# Table of band gaps for crystals of space group I4_1/amd that contain oxygen

I calculated the band gaps of 7 crystals of space group I4_1/amd that contain oxygen with r2SCAN in the unnamed plane-wave code, and the table below lists the results. Mean atomic masses follow from the formulas alone.

| crystal | band gap (eV) | mean atomic mass (u) |
|---|---|---|
| HfO2 | 5.03 | 70.2 |
| LuAsO4 | 4.72 | 52.3 |
| SiO2 | 7.22 | 20.0 |
| PbO2 | 0.17 | 79.7 |
| SnO2 | 2.33 | 50.2 |
| BiVO4 | 2.93 | 54.0 |
| ZrSiO4 | 5.25 | 30.6 |

I get the smallest band gap for PbO2 (0.17 eV) and the largest band gap for SiO2 (7.22 eV). As a rough rule, a larger band gap comes with a lower mean atomic mass in these crystals. HfO2 and SnO2 do not fit the trend: band gap 5.03 eV against 2.33 eV, yet mean atomic mass 70.2 u against 50.2 u, so the mean atomic mass of HfO2 is higher.